## Computed formation energy and Young's modulus of crystals of space group Pm that contain nitrogen

For 9 crystals of space group Pm that contain nitrogen, the table gives the formation energy and Young's modulus as calculated with MACE-MPA-0+D3(BJ). The calculations were run in MACE 0.3.16. Some of these crystals exist only on paper, and calculations like these don't show which of them can actually be made.

```
crystal     formation energy (eV/atom)  Young's modulus (GPa)
Ga2In2As3N                     -0.1177                     69
Al2Ga6P7N                      -0.4169                    109
SiGe2Sn3N8                     -0.1544                    116
ZnIn6SiN8                      -0.1582                    126
ScAl2InN4                      -1.1756                    178
ZrZnAl2N4                      -1.1496                    186
HfZnAl2N4                      -1.2307                    207
ZnGa6SiN8                      -0.6706                    250
ZnAl6SiN8                      -1.3621                    274
```

The lowest formation energy belongs to ZnAl6SiN8, at -1.3621 eV/atom. The highest belongs to Ga2In2As3N, at -0.1177 eV/atom. There is a general tendency for the formation energy to fall as the Young's modulus rises, though not in every case. This does not hold for ZnGa6SiN8 and ScAl2InN4. Although ZnGa6SiN8 has a higher Young's modulus, 250 GPa against 178 GPa, its formation energy of -0.6706 eV/atom is higher than the -1.1756 eV/atom of ScAl2InN4.